This table holds 9 crystals that contain titanium. Its columns give the formation energy and Fermi velocity. All values came from PBE calculations in Quantum ESPRESSO.

| crystal | structure | formation energy (eV/atom) | mean Fermi velocity (×10⁵ m/s) |
|---|---|---|---|
| HfTiN2 | P-6m2 | -1.6275 | 4.8 |
| TiCuS2 | P-3m1 | -0.8981 | 3.2 |
| HfTiGe2 | Amm2 | -0.4542 | 4.1 |
| TiRuSi2 | P4/mmm | -0.4435 | 4.4 |
| TiHgPt2 | Heusler | -0.4147 | 4.5 |
| TiCu2Au | F-43m | -0.1650 | 3.2 |
| Ti2AlCo | R3m | -0.0981 | 2.1 |
| TiCoCu2 | Pmmm | -0.0150 | 3.1 |
| TiCo | WC type | 0.0016 | 2.2 |

A higher Fermi velocity generally went with a lower formation energy. This was a tendency, not a strict rule. TiHgPt2 went against this. Its Fermi velocity was higher than that of TiCuS2 (4.5 ×10⁵ m/s against 3.2 ×10⁵ m/s). Yet its formation energy was higher: -0.4147 eV/atom against -0.8981 eV/atom. Among the crystals that contain cobalt, 3 in all, the formation energy averaged -0.0372 eV/atom. The remaining crystals averaged -0.6672 eV/atom. Of all the crystals, TiCo reached the highest formation energy: 0.0016 eV/atom. HfTiN2 had the lowest formation energy: -1.6275 eV/atom.